For 14 magnesium vacancies, maximum gap near the Fermi level, defect formation energy and maximum atomic spin moment were computed with VASP 6.6.1 at the r2SCAN level and are collected below.

```
crystal     crystal structure                                               defect  max. gap near the Fermi level (eV)  defect formation energy (eV)  max. spin moment of an atom (μB)
Mg2ZnHgO4                Amm2                         Mg vacancy, cell of 31 atoms                               1.002                          8.19                             0.318
Mg6NiO8                 Fm-3m                         Mg vacancy, cell of 29 atoms                               1.379                          9.29                             0.282
Mg2Zn2CdO5                 Cm           Mg vacancy (site 2 of 2), cell of 29 atoms                               1.566                          8.93                             0.321
MgCO3                    R-3c                         Mg vacancy, cell of 39 atoms                               5.605                         10.19                             0.158
Mg6ZnCdO8                P2/m           Mg vacancy (site 4 of 4), cell of 31 atoms                               3.216                          9.04                             0.224
MgO                 rock salt                         Mg vacancy, cell of 53 atoms                               5.643                          9.22                             0.185
Mg2SeS                    R3m  Mg vacancy (next to 3 S and 1 Se), cell of 31 atoms                               2.712                          6.13                             0.381
MgGaInO4                  R3m                         Mg vacancy, cell of 27 atoms                               1.996                          9.69                             0.458
MgS                    P6_3mc           Mg vacancy (site 3 of 4), cell of 63 atoms                               2.903                          3.01                             0.385
Sr2MgWO6                 I4/m                         Mg vacancy, cell of 39 atoms                               3.466                         10.14                             0.174
Mg4SiGeO8                P3m1           Mg vacancy (site 1 of 2), cell of 27 atoms                               4.277                          9.22                             0.357
Mg3Zn2CdO6               P3m1           Mg vacancy (site 2 of 3), cell of 35 atoms                               1.220                          9.26                             0.415
MgCN2                    R-3m                         Mg vacancy, cell of 31 atoms                               4.136                          7.33                             0.148
MgO2                     Pa-3                         Mg vacancy, cell of 23 atoms                               3.944                          8.93                             0.184
```

With 10.19 eV, the defect formation energy of the Mg vacancy in MgCO3 is the highest in the set. At the other end, the Mg vacancy in MgS has 3.01 eV. Across these crystals, defect formation energy does not follow maximum atomic spin moment in any evident way.